This entry lists 19 crystals of space group I4mm that contain germanium together with their mean nearest-neighbour distance, density and minimum optical phonon frequency, which I obtained from MACE-MPA-0 calculations in MACE.

| crystal | mean nearest-neighbour distance (Å) | density (g/cm³) | min. optical phonon at Γ (cm⁻¹) |
|---|---|---|---|
| MoSiGe | 2.62 | 7.52 | 177.63 |
| TaSiGe | 2.73 | 10.07 | 138.76 |
| HfMoGe | 2.78 | 11.00 | 115.38 |
| GdCo2SiGe | 2.45 | 8.02 | 109.13 |
| BaPdSiGe2 | 2.72 | 6.39 | 92.94 |
| NbW4Si9Ge | 2.62 | 9.20 | 64.48 |
| VW4Si9Ge | 2.58 | 9.06 | 62.75 |
| GePb3O4 | 2.19 | 7.59 | 48.59 |
| Ir4SiGe3 | 2.52 | 13.89 | 18.18 |
| Ge4SnTe2Se3 | 2.75 | 5.73 | -79.42 |
| Ge4PbTe2Se3 | 2.74 | 6.08 | -85.28 |
| CuGe4Te2Se3 | 2.65 | 5.90 | -97.49 |
| Ca3HfGeO7 | 2.05 | 5.15 | -99.93 |
| Ge5Te2SeS2 | 2.65 | 5.23 | -110.30 |
| ZrPtGe3S7 | 2.40 | 4.31 | -147.14 |
| HfTiGe2O6 | 1.98 | 5.72 | -155.02 |
| ZrTiGe2O6 | 1.97 | 4.46 | -161.45 |
| WGeO5 | 1.83 | 4.78 | -165.37 |
| Ba3HfGeO7 | 2.20 | 7.01 | -179.73 |

- Of all entries, MoSiGe comes out with the highest minimum optical phonon frequency (177.63 cm⁻¹), while Ba3HfGeO7 has the lowest (-179.73 cm⁻¹).
- There is a tendency for the density to be higher in crystals whose minimum optical phonon frequency is higher, but it does not hold for every pair.
- An exception I find is MoSiGe, whose minimum optical phonon frequency (177.63 cm⁻¹) is higher than that of Ir4SiGe3 (18.18 cm⁻¹) while its density (7.52 g/cm³) is lower than that of Ir4SiGe3 (13.89 g/cm³).
- Averaged over the 7 crystals that contain silicon, the minimum optical phonon frequency is 94.84 cm⁻¹. For the rest it is -93.10 cm⁻¹.

I list imaginary phonon frequencies as negative numbers in the table. Where one appears, the structure is not stable in the form given here.